Single layers that contain carbon compared by mean nearest-neighbour distance and work function

We start from 8 single layers that contain carbon. For each of them the table gives the mean nearest-neighbour distance and work function, calculated at the PBE+D3(BJ) level with GPAW.

| crystal | mean nearest-neighbour distance (Å) | work function (eV) |
|---|---|---|
| GaCBr | 2.0759 | 5.47 |
| As2TeC2 | 2.0825 | 4.64 |
| C | 1.4241 | 4.25 |
| WSeC | 2.0306 | 4.38 |
| YCI | 2.2457 | 4.36 |
| HgSiSeC | 2.0714 | 3.98 |
| WTeC | 2.3179 | 4.24 |
| YCBr | 2.1742 | 4.54 |

We looked for a link between the mean nearest-neighbour distance and the work function in this table and found none that is clear. GaCBr (2.0759 Å) and HgSiSeC (2.0714 Å) are close in mean nearest-neighbour distance, yet they stand well apart in work function, at 5.47 eV and 3.98 eV. No crystal in the table exceeds WTeC in mean nearest-neighbour distance (2.3179 Å), and none falls below C (1.4241 Å).